For 6 crystals of two elements, the volume per atom, static permittivity, electronic permittivity and maximum zone-centre phonon frequency without LO shift were calculated with PBEsol+D3(BJ) using Quantum ESPRESSO, and the results are collected in the table below.

| crystal | structure | volume per atom (Å³) | static relative permittivity | electronic relative permittivity | max. phonon at Γ, no LO shift (cm⁻¹) |
|---|---|---|---|---|---|
| RbF | rock salt | 21.1 | 6.24 | 2.183 | 165.87 |
| AlP | zinc blende | 20.0 | 10.40 | 8.310 | 447.69 |
| CdF2 | fluorite | 12.8 | 7.89 | 2.896 | 314.69 |
| SiC | zinc blende | 10.2 | 10.32 | 6.997 | 803.96 |
| MgO | rock salt | 9.1 | 9.61 | 3.212 | 413.46 |
| BN | wurtzite | 5.8 | 6.76 | 4.625 | 1124.15 |

As a rule, though not in every case, the maximum zone-centre phonon frequency without LO shift is lower where the volume per atom is larger. For AlP and CdF2 the pattern is reversed: AlP has the larger volume per atom (20.0 Å³ vs 12.8 Å³) but the higher maximum zone-centre phonon frequency without LO shift (447.69 cm⁻¹ vs 314.69 cm⁻¹).